Each row gives maximum gap near the Fermi level and maximum atomic spin moment for one of 8 phosphorus-doped crystals. The numbers were calculated with PBE, using the unnamed code.

| crystal | crystal structure | defect | max. gap near the Fermi level (eV) | max. spin moment of an atom (μB) |
|---|---|---|---|---|
| PbTiO3 | Cmm2 | P-doped, −2.4% biaxial strain in the (110) plane, cell of 40 atoms | 0.41 | 0.291 |
| ZnCr2O4 | I4_1/amd | P-doped, cell of 28 atoms | 0.57 | 2.402 |
| TiO2 | P3_121 | P-doped, cell of 27 atoms | 0.83 | 0.392 |
| ScAlO3 | R32 | P-doped, cell of 40 atoms | 1.74 | 0.312 |
| YInO3 | R32 | P-doped, cell of 30 atoms | 0.34 | 0.442 |
| Lu2TaNbO8 | P2 | P-doped, cell of 24 atoms | 1.46 | 0.375 |
| MgS | rock salt | P-doped, cell of 54 atoms | 2.18 | 0.328 |
| Na2LiRh3O6 | C2/m | P-doped, cell of 36 atoms | 0.76 | 0.123 |

In these crystals, maximum gap near the Fermi level and maximum atomic spin moment do not appear to be related in any clear way. P-doped ZnCr2O4 has the largest maximum atomic spin moment here (2.402 μB). P-doped Na2LiRh3O6 has the smallest (0.123 μB).